### Point defects in crystals that contain aluminium: outward shift of the neighbours, maximum shift of a host atom, gap between filled and empty levels and defect formation energy

The following table holds calculated outward shift of the neighbours, maximum shift of a host atom, gap between filled and empty levels and defect formation energy for 11 point defects in crystals that contain aluminium. The unnamed code was used with PBE for all of them.

```
crystal	crystal structure	defect	mean outward shift of neighbours (Å)	max. shift of a host atom (Å)	gap between filled and empty levels (eV)	defect formation energy (eV)
AlGaInN3	Cm	N vacancy (next to 1 Ga and 3 In), cell of 35 atoms	-0.121	0.2	0.000	1.39
YAlO3	Pnma	Al-on-Y antisite, cell of 40 atoms	-0.086	0.5	4.909	3.50
GaAlP2	R3m	Ga-on-Al antisite, cell of 28 atoms	-0.001	0.0	0.740	0.13
Al2GaIn2P5	Pm	Al-on-P antisite (site 6 of 10), cell of 40 atoms	0.107	0.2	0.000	3.27
Al2Ga2InSb5	R3m	In-on-Al antisite (site 1 of 2), cell of 30 atoms	0.128	0.1	0.000	0.14
Al3InSb2P2	Cm	In-on-Al antisite (site 1 of 3), cell of 32 atoms	0.137	0.1	0.782	0.54
Y2Sc3AlN6	C2/m	Sc vacancy (site 2 of 2), cell of 35 atoms	0.149	0.2	0.000	8.87
Al3In2As5	C2	In-on-As antisite (site 3 of 3), cell of 40 atoms	0.162	0.2	0.000	3.16
TaNbAl2O8	Pnc2	Ta vacancy, cell of 47 atoms	0.167	0.3	0.099	17.31
Al2GaInO6	R3	In-on-Al antisite (site 1 of 2), cell of 40 atoms	0.169	0.2	2.853	4.30
Al2O3	Pbcn	Al vacancy, cell of 39 atoms	0.173	0.2	0.029	3.87
```

Compare the gap between filled and empty levels with the maximum shift of a host atom. No clear pattern appears. 4 crystals in the table contain oxygen. Their mean gap between filled and empty levels is 1.972 eV. The mean for the others is 0.217 eV. The defects are neutral. Their energies are for atoms exchanged with the pure elements.